Data brief: electron affinity, band gap and ionisation energy of films with (11-20) faces

This brief covers 13 films with (11-20) faces. For each, it gives electron affinity, band gap and ionisation energy. The values come from PBEsol calculations run in SIESTA 5.4.2. The geometries are PBE-relaxed.

```
crystal            crystal structure             film  electron affinity (eV)  band gap (eV)  ionisation energy (eV)
BN(11-20)                   wurtzite           11.5 Å                     2.8            3.9                    6.77
Si2Ge(11-20)                    P3m1  3.9 Å, H-capped                     2.9            2.1                    5.01
CaZn2Sb2(11-20)                P-3m1            9.0 Å                     3.1            0.9                    3.98
Ga2In3AsP4(11-20)                R3m            4.1 Å                     3.5            1.8                    5.37
KSbO3(11-20)                     R-3            8.2 Å                     3.9            2.1                    5.97
Al3B2As3P2(11-20)                R3m            3.7 Å                     3.9            1.6                    5.48
ZnAlInO4(11-20)                  R3m            8.2 Å                     4.4            1.6                    6.03
ScAl2P3(11-20)                 P-6m2            3.6 Å                     4.4            0.5                    4.96
In4P3N(11-20)                    R3m           10.2 Å                     4.5            0.5                    5.06
GaInSbP(11-20)                   R3m            6.4 Å                     4.6            0.2                    4.81
Al3Ga2As5(11-20)                 R3m            6.1 Å                     4.9            0.3                    5.17
ZnSnN2(11-20)                    R3m            5.1 Å                     4.9            0.2                    5.09
Al5As4P(11-20)                   R3m            6.0 Å                     5.0            0.3                    5.27
```

At the top of the electron affinity range is Al5As4P(11-20), with 5.0 eV. At the bottom is BN(11-20), with 2.8 eV. The trend is negative. A larger band gap usually comes with a smaller electron affinity. The trend fails for KSbO3(11-20) and CaZn2Sb2(11-20). By band gap, KSbO3(11-20) is ahead: 2.1 eV against 0.9 eV. By electron affinity, the result is larger for KSbO3(11-20): 3.9 eV against 3.1 eV.